Using PBEsol within GPAW 26.7.0, we calculated the band gaps of 10 crystals of space group Cm that contain oxygen. The results are collected in the table. The mean atomic mass is not a computed quantity but follows directly from the chemical formula.

| crystal | mean atomic mass (u) | band gap (eV) |
|---|---|---|
| HfNb3O8 | 49 | 0.0 |
| Zr3GeO8 | 40 | 3.6 |
| LaYSc2O6 | 41 | 3.3 |
| CdSiO3 | 38 | 0.8 |
| ScAl2GaO6 | 26 | 3.5 |
| Tl3Cu5O4 | 83 | 0.2 |
| Zn2CdO3 | 49 | 0.2 |
| Zn3SnO4 | 47 | 0.7 |
| LaY3Si6N8O6 | 33 | 2.8 |
| Hf2N2O | 80 | 1.8 |

The data indicate an inverse tendency: where the band gap is larger, the mean atomic mass is mostly lower. This tendency is not without exceptions. Although Zr3GeO8 has the larger band gap (3.6 eV against 2.8 eV for LaY3Si6N8O6), its mean atomic mass of 40 u is higher than that of LaY3Si6N8O6, 33 u. A comparable exception arises for LaYSc2O6 and CdSiO3. The larger band gap belongs to LaYSc2O6 (3.3 eV, compared with 0.8 eV for CdSiO3), but the mean atomic mass of LaYSc2O6, 41 u, is higher than that of CdSiO3, 38 u. The largest band gap in the table, 3.6 eV, belongs to Zr3GeO8, and the smallest, 0.0 eV, to HfNb3O8.